**Tabulated electron affinity, band gap and mean nearest-neighbour distance for films that contain phosphorus**

The table below lists the electron affinity, band gap and mean nearest-neighbour distance of 13 films that contain phosphorus. All values were calculated with PBE using VASP.

| crystal | crystal structure | film | electron affinity (eV) | band gap (eV) | mean nearest-neighbour distance (Å) |
|---|---|---|---|---|---|
| SrCdPbP2(0001) | – | 15 Å, Pb at the surface | 3.101 | 0.4 | 2.8409 |
| Hf2P2S(10-11) | P-3m1 | 6.2 Å | 3.328 | 0.5 | 2.4572 |
| Ga5As3P2(110) | – | 10 Å, P at the surface | 4.231 | 0.9 | 2.4313 |
| AlGaPN(11-20) | P3m1 | 7.1 Å | 4.331 | 1.1 | 1.9828 |
| Ga2In3As3P2(11-20) | R3m | 8.4 Å | 3.979 | 1.1 | 2.4901 |
| Al2GaP3(010) | Cc | 17.5 Å | 4.431 | 1.2 | 2.3665 |
| InP(10-10) | wurtzite | 7.3 Å | 4.037 | 1.2 | 2.5223 |
| Al5As2P3(11-20) | R3m | 7.9 Å | 4.287 | 1.3 | 2.3709 |
| AlIn2P3(11-20) | P3m1 | 8.2 Å | 3.939 | 1.5 | 2.4510 |
| GaP(11-20) | wurtzite | 9.7 Å | 3.875 | 1.6 | 2.3540 |
| Cd2P3Cl(001) | C2/c | 3.8 Å | 3.410 | 1.6 | 2.3698 |
| Al3PN2(100) | Imm2 | 10.0 Å | 3.709 | 1.7 | 1.9469 |
| ScPO4(110) | I4_1/amd | 7.1 Å | 3.771 | 4.0 | 1.6557 |

The band gap and the mean nearest-neighbour distance are broadly related in the opposite sense, a larger band gap usually going with a smaller mean nearest-neighbour distance. The tendency does not hold for AlIn2P3(11-20) and AlGaPN(11-20). Here AlIn2P3(11-20) has the larger band gap (1.5 eV, against 1.1 eV for AlGaPN(11-20)), but its mean nearest-neighbour distance, 2.4510 Å, is larger than the 1.9828 Å found for AlGaPN(11-20). The largest band gap in the table is found for ScPO4(110) (4.0 eV), and the smallest band gap for SrCdPbP2(0001) (0.4 eV).